The table lists densities of states near the Fermi level for 11 crystals that contain cobalt, calculated with PBEsol in VASP 6.6.1. The mean atomic mass is derived from the formula alone.

| crystal | structure | mean atomic mass (u) | DOS within 0.2 eV of the Fermi level (states/eV per atom) |
|---|---|---|---|
| CoCuGe2 | Pmn2_1 | 66.9 | 0.396 |
| CoWGe | P-62m | 105.1 | 1.119 |
| MnFeCoNi | Pmmm | 57.1 | 1.402 |
| CoNiGe | P6_3/mmc | 63.4 | 0.807 |
| CoCuSi2 | Pmn2_1 | 44.7 | 0.352 |
| Co2RuSi6 | Immm | 43.0 | 0.439 |
| Co2Rh | I4/mcm | 73.6 | 1.241 |
| FeCoB2 | Amm2 | 34.1 | 0.683 |
| MnGaCo2 | Heusler | 60.6 | 0.559 |
| Co2PtRuSi4 | Pm | 65.8 | 0.399 |
| CoGe2 | I4/mcm | 68.1 | 0.425 |

Density of states near the Fermi level ranges from 0.352 states/eV per atom for CoCuSi2 to 1.402 states/eV per atom for MnFeCoNi. No clear link between density of states near the Fermi level and mean atomic mass appears here.